Films that contain hafnium: density of states near the Fermi level and surface energy

Each of the 20 films that contain hafnium in the table has its density of states near the Fermi level and surface energy listed, as calculated with PBE in GPAW 26.7.0.

<table>
<tr><th>crystal</th><th>crystal structure</th><th>film</th><th>DOS within 0.2 eV of the Fermi level (states/eV per atom)</th><th>surface energy (J/m²)</th></tr>
<tr><td>Hf3Ge2(100)</td><td>P4/mbm</td><td>3.6 Å</td><td>1.43</td><td>2.13</td></tr>
<tr><td>ZrHfNiP(010)</td><td>P2_1/m</td><td>3.6 Å</td><td>1.17</td><td>2.06</td></tr>
<tr><td>HfIr3(111)</td><td>Cu3Au type</td><td>9.2 Å</td><td>1.10</td><td>2.45</td></tr>
<tr><td>HfSn2(0001)</td><td>P6_222</td><td>7.7 Å</td><td>0.95</td><td>1.18</td></tr>
<tr><td>Hf2Ga(101)</td><td>I4/mcm</td><td>10.4 Å</td><td>0.95</td><td>1.80</td></tr>
<tr><td>HfSi(001)</td><td>Pnma</td><td>5.2 Å</td><td>0.93</td><td>2.28</td></tr>
<tr><td>ZrHf3N4(100)</td><td>Imm2</td><td>4.7 Å</td><td>0.66</td><td>2.49</td></tr>
<tr><td>ZrHf2C3(10-10)</td><td>P-3m1</td><td>8.6 Å</td><td>0.64</td><td>3.88</td></tr>
<tr><td>HfCo2WSi2(010)</td><td>Pmc2_1</td><td>21.2 Å</td><td>0.59</td><td>2.73</td></tr>
<tr><td>ZrHfSi2(010)</td><td>Pmc2_1</td><td>15.9 Å</td><td>0.57</td><td>2.27</td></tr>
<tr><td>ZrHfN2(11-20)</td><td>P-6m2</td><td>6.3 Å</td><td>0.56</td><td>2.42</td></tr>
<tr><td>Hf2TiC3(10-10)</td><td>P-3m1</td><td>8.4 Å</td><td>0.56</td><td>3.83</td></tr>
<tr><td>HfTiH4(11-20)</td><td>R-3m</td><td>4.9 Å</td><td>0.51</td><td>1.57</td></tr>
<tr><td>ZrHfCN(11-20)</td><td>P3m1</td><td>8.0 Å</td><td>0.51</td><td>2.77</td></tr>
<tr><td>HfSi2(100)</td><td>Fddd</td><td>5.1 Å</td><td>0.44</td><td>1.79</td></tr>
<tr><td>HfTi2N3(001)</td><td>Immm</td><td>18.5 Å</td><td>0.43</td><td>2.62</td></tr>
<tr><td>ZrHfC2(11-20)</td><td>R-3m</td><td>8.3 Å</td><td>0.41</td><td>3.42</td></tr>
<tr><td>HfN(10-10)</td><td>NiAs type</td><td>10.9 Å</td><td>0.39</td><td>2.07</td></tr>
<tr><td>HfC(110)</td><td>rock salt</td><td>9.9 Å</td><td>0.30</td><td>3.59</td></tr>
<tr><td>HfPd3(0001)</td><td>P6_3/mmc</td><td>20.9 Å</td><td>0.14</td><td>1.53</td></tr>
</table>

The density of states near the Fermi level ranges from 0.14 states/eV per atom for HfPd3(0001) up to 1.43 states/eV per atom for Hf3Ge2(100). In this table, the surface energy and the density of states near the Fermi level are not related in any clear way. The surface energy hardly differs between ZrHfNiP(010) and HfN(10-10), at 2.06 J/m² and 2.07 J/m², while the density of states near the Fermi level is 1.17 states/eV per atom for ZrHfNiP(010) and 0.39 states/eV per atom for HfN(10-10).